## Crystals of three elements and their calculated density and mean nearest-neighbour distance

The table below lists the density and mean nearest-neighbour distance of 17 crystals of three elements, all of which were calculated with SevenNet-l3i5 in SevenNet 0.13.0.

| crystal | density (g/cm³) | mean nearest-neighbour distance (Å) |
|---|---|---|
| MgFe2O4 (Cmcm) | 4.69 | 2.0237 |
| CsPbCl3 (cubic perovskite) | 3.92 | 3.1066 |
| HfCo6Ge6 (P6/mmm) | 9.36 | 2.4476 |
| CaZrO3 (cubic perovskite) | 4.13 | 2.2538 |
| SiC2N4 (Pn-3m) | 1.20 | 1.2774 |
| MgHg3O4 (Cmmm) | 10.26 | 2.2329 |
| ZrTi6N7 (C2/m) | 5.66 | 2.1080 |
| LiTiO2 (I4_1/amd) | 4.06 | 2.0395 |
| ScInP2 (P4/mmm) | 4.56 | 2.6951 |
| Ga3BP4 (R3m) | 3.91 | 2.2147 |
| Y2AlN3 (R3) | 4.43 | 2.0472 |
| NiWO4 (P2/c) | 7.55 | 1.9164 |
| NiAsSe (P2_13) | 6.99 | 2.4300 |
| LaAlS3 (cubic perovskite) | 4.24 | 2.5354 |
| Fe3Co2Pt (Cmmm) | 10.96 | 2.4816 |
| TiSnS4 (Pc) | 4.12 | 2.4781 |
| TiNbO4 (Cmmm) | 4.93 | 2.0019 |

Knowing the density of a crystal in this table tells us little about its mean nearest-neighbour distance. CsPbCl3 and Ga3BP4 have almost the same density (3.92 g/cm³ and 3.91 g/cm³), yet their mean nearest-neighbour distance differs clearly, at 3.1066 Å and 2.2147 Å.